Calculated effective hole mass, band gap and formation energy for crystals of space group P3m1

Below you will find 10 crystals of space group P3m1. Their effective hole mass, band gap and formation energy were calculated with PBE, and SIESTA 5.4.2 was the program used.

```
crystal      hole mass (mₑ)  band gap (eV)  formation energy (eV/atom)
YScAl2O6               1.29           2.96                       -2.95
Tl9SbAs2S9             1.01           1.33                       -0.37
Al5GaN6                0.75           3.44                       -1.37
Si7SnC8                0.57           0.56                       -0.01
ZnBeS2                 0.56           3.17                       -0.85
Mg2Cd2HgS5             0.43           0.88                       -0.98
Zn3CdSe2S2             0.32           1.41                       -0.73
ZnHg2Pb3Te6            0.27           0.46                       -0.22
Mg3ZnHg2Te6            0.27           0.76                       -0.56
ZnCd3Hg2Te6            0.09           0.30                       -0.29
```

As a general pattern, the band gap tends to be larger where the effective hole mass is larger. Some crystals may not follow it. Not every pair follows it. Compare Tl9SbAs2S9 and ZnBeS2: the effective hole mass of Tl9SbAs2S9 is 1.01 mₑ, that of ZnBeS2 is 0.56 mₑ, but for the band gap we find 1.33 eV for Tl9SbAs2S9 and 3.17 eV for ZnBeS2, so the band gap of Tl9SbAs2S9 is smaller. Splitting the table into two groups helps. Those that contain zinc, 5 crystals in all, average 0.30 mₑ in effective hole mass, compared with 0.81 mₑ for the rest.

Keep in mind that these calculations say nothing about whether every crystal here can actually be made. Some are known only on paper.